Mean nearest-neighbour distance and band gap in sheets that contain phosphorus, calculated values

Below are 11 sheets that contain phosphorus. For each, the table gives mean nearest-neighbour distance and band gap as calculated with PBEsol in VASP 6.6.1.

```json
[
  {"crystal": "P2O3", "mean nearest-neighbour distance (Å)": 1.6323, "band gap (eV)": 3.931},
  {"crystal": "Mn2AsPS6", "mean nearest-neighbour distance (Å)": 2.1839, "band gap (eV)": 0.198},
  {"crystal": "P2Se3", "mean nearest-neighbour distance (Å)": 2.2847, "band gap (eV)": 1.778},
  {"crystal": "SrPSe3", "mean nearest-neighbour distance (Å)": 2.3845, "band gap (eV)": 2.176},
  {"crystal": "GaP", "mean nearest-neighbour distance (Å)": 2.4522, "band gap (eV)": 0.000},
  {"crystal": "WPBr", "mean nearest-neighbour distance (Å)": 2.4996, "band gap (eV)": 0.424},
  {"crystal": "ZrFePTe2", "mean nearest-neighbour distance (Å)": 2.5080, "band gap (eV)": 0.000},
  {"crystal": "Mn2AsPTe6", "mean nearest-neighbour distance (Å)": 2.5255, "band gap (eV)": 0.000},
  {"crystal": "In2PBr", "mean nearest-neighbour distance (Å)": 2.6475, "band gap (eV)": 0.177},
  {"crystal": "Zr3TiP2Te4", "mean nearest-neighbour distance (Å)": 2.6630, "band gap (eV)": 0.000},
  {"crystal": "TlP", "mean nearest-neighbour distance (Å)": 2.7124, "band gap (eV)": 0.000}
]
```

There is a tendency here. Crystals with a larger mean nearest-neighbour distance usually have a smaller band gap. Compare In2PBr with GaP. In2PBr has the larger mean nearest-neighbour distance (2.6475 Å against 2.4522 Å), but its band gap is larger (0.177 eV against 0.000 eV).